**Calculated substitution energy and change in volume per atom for point defects in crystals that contain molybdenum**

The table lists the substitution energy and change in volume per atom of 16 point defects in crystals that contain molybdenum, calculated with MACE-MPA-0 in MACE.

<table>
<tr><th>crystal</th><th>crystal structure</th><th>defect</th><th>substitution energy (eV)</th><th>change in volume (%)</th></tr>
<tr><td>TiAl5CoMo</td><td>P4/mmm</td><td>Sc-doped, cell of 32 atoms</td><td>−0.637</td><td>2.5</td></tr>
<tr><td>MoN2</td><td>P6_3/mmc</td><td>Nb-doped, cell of 24 atoms</td><td>−1.405</td><td>1.7</td></tr>
<tr><td>TaV4Mo</td><td>F-43m</td><td>Nb-doped, cell of 24 atoms</td><td>1.013</td><td>1.4</td></tr>
<tr><td>Co3Mo</td><td>P6_3/mmc</td><td>Ru-doped, cell of 24 atoms</td><td>0.293</td><td>1.4</td></tr>
<tr><td>Al10WMo</td><td>P312</td><td>Sn-doped, cell of 36 atoms</td><td>1.057</td><td>1.3</td></tr>
<tr><td>Al4RuMo</td><td>Cmmm</td><td>In-doped, cell of 36 atoms</td><td>1.348</td><td>1.1</td></tr>
<tr><td>WMo2</td><td>I4/mmm</td><td>Hf-doped, cell of 27 atoms</td><td>−0.597</td><td>1.1</td></tr>
<tr><td>W2MoN3</td><td>P-6m2</td><td>B-doped, cell of 24 atoms</td><td>0.846</td><td>1.1</td></tr>
<tr><td>TiAl4Ag2Mo</td><td>P4/mmm</td><td>Ta-doped, cell of 32 atoms</td><td>0.496</td><td>1.0</td></tr>
<tr><td>Al5Mo</td><td>R-3c</td><td>Hg-doped, cell of 48 atoms</td><td>1.227</td><td>0.9</td></tr>
<tr><td>Ga2Mo2C</td><td>P6_3/mmc</td><td>Ge-doped, cell of 40 atoms</td><td>−0.009</td><td>−0.2</td></tr>
<tr><td>AlRu2Mo</td><td>Heusler</td><td>Si-doped, cell of 32 atoms</td><td>0.665</td><td>−0.2</td></tr>
<tr><td>TaNbCo8Mo2</td><td>P3m1</td><td>Cr-doped, cell of 36 atoms</td><td>0.319</td><td>−0.4</td></tr>
<tr><td>AlMoB</td><td>Cmcm</td><td>C-doped, cell of 30 atoms</td><td>2.484</td><td>−0.5</td></tr>
<tr><td>Ta5W4Mo</td><td>P4/mmm</td><td>Mn-doped, cell of 40 atoms</td><td>0.947</td><td>−0.9</td></tr>
<tr><td>KAgMo2C2</td><td>P-6m2</td><td>Pt-doped, cell of 24 atoms</td><td>−1.003</td><td>−1.0</td></tr>
</table>

In this table, the change in volume per atom and the substitution energy show no clear relation. The substitution energy ranges from −1.405 eV for Nb-doped MoN2 to 2.484 eV for C-doped AlMoB. Each defect is neutral, and its energy is for atoms exchanged with the pure elements.